Here the calculated ionisation energy and band gap are shown for 12 films with (11-20) faces. The values come from LAK calculations carried out in VASP. Before these calculations, the structures had been relaxed with a different method, PBEsol.

\begin{tabular}{lrrrr}
\hline
crystal & crystal structure & film & ionisation energy (eV) & band gap (eV) \\
\hline
RbSrCO3F(11-20) & – & 8 Å, O at the surface & 5.65 & 4.05 \\
Rb3Sr3Se2C3O7F3(11-20) & – & 8 Å, Se at the surface & 5.27 & 3.05 \\
Cd2SeS(11-20) & P3m1 & 6.3 Å & 6.25 & 2.44 \\
Al2PN(11-20) & P3m1 & 6.9 Å & 5.60 & 2.19 \\
AlInP2(11-20) & R3m & 8.0 Å & 5.93 & 1.99 \\
Al5Sb3As2(11-20) & – & 11 Å, As at the surface & 5.45 & 1.71 \\
AlGaPN(11-20) & P3m1 & 5.3 Å & 5.70 & 1.57 \\
AlSb(11-20) & – & 11 Å, Sb at the surface & 5.16 & 1.51 \\
Ga3SbAs2(11-20) & P3m1 & 8.3 Å & 5.01 & 1.19 \\
LiCoO2(11-20) & R-3m & 5.6 Å & 4.87 & 0.61 \\
BaAgBi(11-20) & P6\_3/mmc & 9.8 Å & 3.55 & 0.41 \\
BiSb(11-20) & R3m & 8.9 Å & 4.34 & 0.21 \\
\hline
\end{tabular}

In this table, a higher ionisation energy mostly goes along with a larger band gap. One exception is AlGaPN(11-20) compared with Rb3Sr3Se2C3O7F3(11-20): its ionisation energy is higher, 5.70 eV against 5.27 eV, but its band gap of 1.57 eV is smaller than the 3.05 eV of Rb3Sr3Se2C3O7F3(11-20). The ionisation energy ranges from 3.55 eV for BaAgBi(11-20) to 6.25 eV for Cd2SeS(11-20).